## Crystals of three elements: calculated longitudinal speed of sound, bulk modulus and Young's modulus

We report the longitudinal speed of sound, bulk modulus and Young's modulus of 12 crystals of three elements. Each value was calculated with PBEsol, as implemented in the unnamed plane-wave code.

| crystal | structure | longitudinal speed of sound (km/s) | bulk modulus (GPa) | Young's modulus (GPa) |
|---|---|---|---|---|
| ZrHf3N4 | Cmmm | 6.4 | 280.1 | 410 |
| Cs2PbO3 | Cmcm | 2.9 | 41.4 | 28 |
| IrW3O8 | Immm | 6.2 | 280.6 | 273 |
| TaMoO4 | Cmmm | 7.1 | 268.6 | 299 |
| Ta8B3C | P422 | 5.7 | 270.7 | 436 |
| Zr2W3N5 | P-6m2 | 6.8 | 326.2 | 466 |
| Mg2Cd3S5 | I-4m2 | 4.7 | 59.6 | 48 |
| ZrTaV4 | F-43m | 4.8 | 179.4 | 48 |
| ThSc3As4 | Pm-3m | 5.2 | 93.8 | 136 |
| La4InTe3 | I4/mmm | 3.8 | 57.3 | 71 |
| LaGa3Rh | I4mm | 4.2 | 95.3 | 83 |
| NbMn2Ge | Ama2 | 6.4 | 231.1 | 255 |

The longitudinal speed of sound mostly increases together with the bulk modulus. IrW3O8 departs from this trend. Its bulk modulus is higher than that of TaMoO4 (280.6 GPa against 268.6 GPa), yet its longitudinal speed of sound is lower (6.2 km/s against 7.1 km/s). Of the crystals in the table, TaMoO4 has the highest longitudinal speed of sound (7.1 km/s) and Cs2PbO3 the lowest longitudinal speed of sound (2.9 km/s).